### Crystals of three elements: densities of states near the Fermi level

We ran PBEsol calculations in FLEUR MaX-R8.1 for 8 crystals of three elements. The table shows the resulting densities of states near the Fermi level. The structures used here come from an earlier relaxation with LDA, which is another method. No calculation is needed for the mean atomic mass. The formula gives it.

| crystal | mean atomic mass (u) | DOS within 0.2 eV of the Fermi level (states/eV per atom) |
|---|---|---|
| FeHO2 (Cmcm) | 22.2 | 0.607 |
| LiInO (P4/mmm) | 45.9 | 0.141 |
| FeHSe2 (Pnnm) | 53.7 | 0.464 |
| Fe3Co4Pt (I4/mmm) | 74.8 | 0.677 |
| InNiCu (P3m1) | 79.0 | 0.458 |
| W3Si4Ge2 (C2/m) | 89.9 | 0.114 |
| Fe3Pd4Pt (I4/mmm) | 98.5 | 0.717 |
| Tl3CoAu (P3m1) | 173.8 | 0.410 |

Mean atomic mass and density of states near the Fermi level seem unrelated in this set of crystals. Neither follows the other in a clear way. W3Si4Ge2 has the lowest density of states near the Fermi level of all entries. Fe3Pd4Pt has the highest density of states near the Fermi level. Group the crystals by whether they contain iron. The 4 that do have a mean density of states near the Fermi level of 0.616 states/eV per atom. Those that do not have a mean of 0.281 states/eV per atom.